Maximum atomic spin moment and maximum gap near the Fermi level calculated for point defects in crystals that contain chlorine

Using GPAW 26.7.0 with PBE+D3(BJ), we computed the maximum atomic spin moment and maximum gap near the Fermi level of 18 point defects in crystals that contain chlorine, and the table reports the results.

```
crystal    crystal structure                                                                     defect  max. spin moment of an atom (μB)  max. gap near the Fermi level (eV)
HfTiCl8                   P2                                 Cl vacancy (site 4 of 4), cell of 29 atoms                               0.5                                2.38
ZrHfCl8                   P2                                                 Te-doped, cell of 30 atoms                               0.4                                1.50
ZrNCl                   R-3m                                                 Se-doped, cell of 24 atoms                               0.2                                1.54
MgZnCl4                 C2/m                                                                     25% Ga                               0.3                                2.42
NiCl2                   R-3m                         7.14% Se, −4.5% biaxial strain in the (0001) plane                               1.4                                0.43
Mg2BrCl3                P3m1                                 Cl vacancy (site 3 of 3), cell of 23 atoms                               0.0                                2.23
HfNCl                   Pmmn                                               Cl vacancy, cell of 23 atoms                               0.1                                1.50
HfCl4                   P2/c                                                 Se-doped, cell of 30 atoms                               0.4                                2.35
ZrCl4                   P2/c                                                  S-doped, cell of 30 atoms                               0.4                                2.29
NbS2Cl2                 C2/m                                          Nb interstitial, cell of 31 atoms                               0.6                                0.47
ZrPCl                   P3m1        O-doped, +2.4% biaxial strain in the (0001) plane, cell of 27 atoms                               0.1                                1.56
BiSCl                   Pnma                                         S-on-Cl antisite, cell of 24 atoms                               0.4                                1.32
ZrHfN2Cl2                R3m                                               Zr vacancy, cell of 23 atoms                               0.2                                2.14
AlCl3                   C2/m                            25% Zn, −1.5% biaxial strain in the (001) plane                               0.1                                4.86
MnCl2               P4_2/nmc                                                 Cu-doped, cell of 24 atoms                               4.1                                1.83
MgCl2              CdI2 type                                                 Au-doped, cell of 27 atoms                               0.4                                2.76
BiTeCl                P6_3mc  Bi interstitial, −1% biaxial strain in the (0001) plane, cell of 25 atoms                               0.2                                0.33
CdCl2                   R-3m                                                 In-doped, cell of 36 atoms                               0.3                                2.36
```

The largest maximum gap near the Fermi level in the table belongs to AlCl3 with 25% Zn (4.86 eV), and the smallest to the Bi interstitial in BiTeCl (0.33 eV). For these crystals, knowing the maximum atomic spin moment says little about the maximum gap near the Fermi level.